The values in the table are computed ones: the work function and mean nearest-neighbour distance of 16 films that contain nickel, from PBE runs in VASP 6.6.1.

```
crystal        crystal structure                     film  work function (eV)  mean nearest-neighbour distance (Å)
LuNi2B2C(100)             I4/mmm                    5.2 Å                4.22                                 1.83
LaNiBN(100)               P4/nmm                    7.5 Å                2.96                                 1.86
CoNiB2(010)               Pmc2_1                    7.8 Å                5.00                                 1.90
NiPdSi2(100)              Pmn2_1                    3.4 Å                4.67                                 2.24
CoNiSi2(110)              Pmc2_1                   11.0 Å                4.50                                 2.25
NiPdGe2(010)              P2_1/m                    3.6 Å                4.60                                 2.38
FeNi3(100)                  Pmmn                    4.1 Å                4.92                                 2.43
Fe3Ni2Pt(100)               Cmmm                    3.7 Å                4.68                                 2.44
Fe5Ni(010)                  Cmmm                    6.0 Å                4.70                                 2.45
MnFeNi2(110)              P4/mmm                    7.4 Å                4.41                                 2.47
FeNi2(111)                     –  12 Å, Fe at the surface                5.04                                 2.49
Al2NiRu(110)              P4/mmm                    8.5 Å                4.80                                 2.51
NiPd(110)                 P4/mmm                    9.6 Å                4.97                                 2.58
NiRe3(0001)             P6_3/mmc                    8.7 Å                5.32                                 2.59
In2Ni(101)                I4/mcm                    4.2 Å                4.07                                 2.64
In3Ni2(0001)               P-3m1                   10.7 Å                4.12                                 2.66
```

Among these crystals, LuNi2B2C(100) has the smallest mean nearest-neighbour distance, 1.83 Å, while In3Ni2(0001) has the largest mean nearest-neighbour distance, 2.66 Å. In this table the mean nearest-neighbour distance and the work function show no clear relation to each other. The mean nearest-neighbour distance of LuNi2B2C(100) (1.83 Å) is very close to that of LaNiBN(100) (1.86 Å), while the work function is clearly different: 4.22 eV for LuNi2B2C(100) and 2.96 eV for LaNiBN(100).